All values below come from r2SCAN calculations in the unnamed code and give the mean nearest-neighbour distance, surface energy and density of states near the Fermi level of 13 films that contain germanium.

| crystal | crystal structure | film | mean nearest-neighbour distance (Å) | surface energy (J/m²) | DOS within 0.2 eV of the Fermi level (states/eV per atom) |
|---|---|---|---|---|---|
| GeSb2Te4(10-11) | R-3m | 3.8 Å | 2.9039 | 0.34 | 0.45 |
| Sc5GeTe4(100) | I4/m | 4.6 Å | 2.7671 | 0.78 | 0.68 |
| LaCuAuGe2(100) | I-4m2 | 6.4 Å | 2.6478 | 1.26 | 0.52 |
| ScAgGe(10-10) | P-62m | 3.9 Å | 2.6638 | 1.43 | 0.82 |
| LuNi2Ge2(100) | I4/mmm | 4.0 Å | 2.3584 | 1.48 | 0.54 |
| WGe2(101) | I4/mmm | 9.2 Å | 2.6372 | 1.54 | 0.39 |
| HfCo4Ge6(001) | I-42m | 4.3 Å | 2.3848 | 1.58 | 0.57 |
| Pd2SiGe(010) | Pmc2_1 | 18.8 Å | 2.4490 | 1.62 | 0.36 |
| NiPtGe(010) | Pmmn | 11.0 Å | 2.3722 | 1.64 | 0.54 |
| CoGe(110) | C2/m | 10.6 Å | 2.3323 | 1.70 | 0.68 |
| MoSiGe(110) | I4mm | 11.6 Å | 2.5635 | 2.07 | 0.44 |
| Ni2SiGe(010) | Pmc2_1 | 5.7 Å | 2.2551 | 2.13 | 0.60 |
| Ti2NiIrGe2(100) | Pmn2_1 | 7.7 Å | 2.4254 | 2.17 | 0.71 |

Of all entries, Ti2NiIrGe2(100) has the highest surface energy, 2.17 J/m², and GeSb2Te4(10-11) the lowest, 0.34 J/m². As a rule, where the surface energy is higher, the mean nearest-neighbour distance is smaller. Exceptions exist, among them MoSiGe(110) and LuNi2Ge2(100). The surface energy of MoSiGe(110) is higher (2.07 J/m² versus 1.48 J/m²), while its mean nearest-neighbour distance is larger (2.5635 Å versus 2.3584 Å). Another case: Ti2NiIrGe2(100) shows a higher surface energy than CoGe(110) does (2.17 J/m² and 1.70 J/m²), and still its mean nearest-neighbour distance, at 2.4254 Å, is larger than the 2.3323 Å of CoGe(110). The 3 crystals that contain silicon have a mean surface energy of 1.94 J/m², the rest 1.39 J/m².